Listed below are 8 crystals of space group P3m1 that contain sulfur together with their elastic constant C11, shear modulus and elastic constant C12. Each value is the result of a Stillinger-Weber calculation performed in LAMMPS.

```
crystal      C11 (GPa)  shear modulus (GPa)  C12 (GPa)
Cd6Te2SeS3       87.69                   29       32.2
Cd4TeSe2S        87.91                   28       32.3
Cd5HgSe2S4      107.97                   35       37.2
Hg4Te2SeS        70.07                   16       38.9
Cd2Hg2TeS3       93.06                   25       42.9
Zn4Cd4Te5S3      91.82                   24       44.5
Zn2CdS3         136.73                   35       56.4
ZnHgS2          130.34                   28       67.4
```

In general, the elastic constant C12 is higher where the elastic constant C11 is higher, with some exceptions. Not every pair follows the trend, however. Cd4TeSe2S has a higher elastic constant C11 than Hg4Te2SeS, with 87.91 GPa compared with 70.07 GPa, but its elastic constant C12 of 32.3 GPa is lower than the 38.9 GPa of Hg4Te2SeS. No crystal in the table exceeds the elastic constant C12 of ZnHgS2, which is 67.4 GPa, and none falls below that of Cd6Te2SeS3, which is 32.2 GPa.